**Results for films that contain oxygen: minimum direct gap and mean nearest-neighbour distance**

Using Quantum ESPRESSO, PBE calculations were carried out for 17 films that contain oxygen. The table holds their calculated minimum direct gap and mean nearest-neighbour distance.

| crystal | crystal structure | film | minimum direct gap (eV) | mean nearest-neighbour distance (Å) |
|---|---|---|---|---|
| Si2SO3(0001) | – | 7 Å, S at the surface | 2.813 | 1.68 |
| GeO2(100) | Pbcn | 6.6 Å | 2.048 | 1.84 |
| In2O3(10-11) | R-3c | 4.6 Å | 1.054 | 2.09 |
| AlIn2Cu3O6(100) | C2/m | 21.4 Å | 0.178 | 1.90 |
| TiO2(010) | Pbca | 4.6 Å | 3.392 | 1.83 |
| WO3(11-20) | P6/mmm | 12.4 Å | 0.444 | 1.82 |
| LaYO3(010) | P2_1/m | 5.7 Å | 2.646 | 2.20 |
| Y2O3(010) | Pbcn | 11.6 Å | 2.901 | 2.21 |
| ZnSnO3(0001) | R-3 | 19.1 Å | 1.634 | 2.03 |
| ZrTiO4(100) | Pmn2_1 | 7.9 Å | 3.793 | 1.86 |
| HfGeO4(100) | I-4m2 | 7.7 Å | 2.928 | 1.88 |
| ZnCdO2(11-20) | R3m | 6.9 Å | 0.911 | 1.98 |
| Mg3Zn2O5(100) | C2/m | 4.4 Å | 0.305 | 1.90 |
| HfO2(001) | Pbca | 15.3 Å | 3.784 | 2.07 |
| Ga2O3(0001) | R-3c | 9.1 Å | 2.688 | 1.90 |
| GePbO4(010) | Cmmm | 6.9 Å | 0.423 | 1.99 |
| MgV2O6(010) | C2/m | 6.9 Å | 2.880 | 1.73 |

The mean nearest-neighbour distance and the minimum direct gap showed no evident connection across these crystals. The mean nearest-neighbour distance hardly differed between AlIn2Cu3O6(100) (1.90 Å) and HfGeO4(100) (1.88 Å), while the minimum direct gap did: 0.178 eV against 2.928 eV.